### Calculated mean nearest-neighbour distance and maximum zone-centre phonon frequency without LO shift of crystals that contain carbon

For this exercise I calculated the mean nearest-neighbour distance and maximum zone-centre phonon frequency without LO shift of 11 crystals that contain carbon with PET-OMAD-S, running UPET 0.3.1, and collected the results in the table below.

```
crystal       structure  mean nearest-neighbour distance (Å)  max. phonon at Γ, no LO shift (cm⁻¹)
NaSeCN              R3m                                1.694                                2033.2
K2PtC2            P-3m1                                2.093                                1790.4
ZrCO4          I4_1/amd                                1.524                                 980.0
Sn3C5             P-43m                                1.828                                 742.4
ZrSi2Ge2C          P3m1                                2.206                                 723.7
Ta2CS              R-3m                                2.286                                 693.5
Be2C       antifluorite                                1.868                                 687.9
Hf6CN5             C2/m                                2.240                                 645.5
Ta3NbC4          P4/mmm                                2.208                                 634.3
ZrNbSiC             R3m                                2.343                                 621.4
Zr5C2N3            R-3m                                2.288                                 602.9
```

No crystal in the table has a mean nearest-neighbour distance above that of ZrNbSiC (2.343 Å) or below that of ZrCO4 (1.524 Å). Crystals with a larger mean nearest-neighbour distance mostly have a lower maximum zone-centre phonon frequency without LO shift. Among the exceptions I count K2PtC2 and Sn3C5. Here the crystal with the larger mean nearest-neighbour distance, K2PtC2 (2.093 Å against 1.828 Å), has the higher maximum zone-centre phonon frequency without LO shift (1790.4 cm⁻¹ against 742.4 cm⁻¹). I also find an exception in ZrSi2Ge2C and Be2C. With a larger mean nearest-neighbour distance than Be2C (2.206 Å versus 1.868 Å), ZrSi2Ge2C still has a higher maximum zone-centre phonon frequency without LO shift, 723.7 cm⁻¹ versus 687.9 cm⁻¹.